Here I collect 6 point defects in crystals that contain sulfur and give their maximum atomic spin moment, substitution energy and gap between filled and empty levels, each calculated with r2SCAN+D3(BJ) using GPAW 26.7.0.

| crystal | crystal structure | defect | max. spin moment of an atom (μB) | substitution energy (eV) | gap between filled and empty levels (eV) |
|---|---|---|---|---|---|
| WMoSeS3 | P3m1 | Fe-doped, cell of 24 atoms | 2.4 | 3.23 | 0.000 |
| HfTiS4 | P3m1 | V-doped, cell of 24 atoms | 1.1 | 1.80 | 0.000 |
| Sb2S3 | Pnma | Bi-doped, cell of 40 atoms | 0.2 | 2.02 | 0.299 |
| GeS2 | P4_2/nmc | Cr-doped, cell of 24 atoms | 2.0 | -0.07 | 0.043 |
| SbSI | Pnma | Sn-doped, cell of 24 atoms | 0.2 | 0.24 | 0.151 |
| SnS2 | CdI2 type | V-doped, cell of 27 atoms | 1.1 | -0.56 | 0.000 |

As a tendency, the maximum atomic spin moment falls as the gap between filled and empty levels rises in this table. The tendency does not hold for Cr-doped GeS2 and V-doped HfTiS4. The gap between filled and empty levels of Cr-doped GeS2 is 0.043 eV and that of V-doped HfTiS4 is 0.000 eV, but the maximum atomic spin moment of Cr-doped GeS2, 2.0 μB, is larger than the 1.1 μB of V-doped HfTiS4.

Each defect is neutral, and its energy is taken relative to the pure elements with which atoms are exchanged.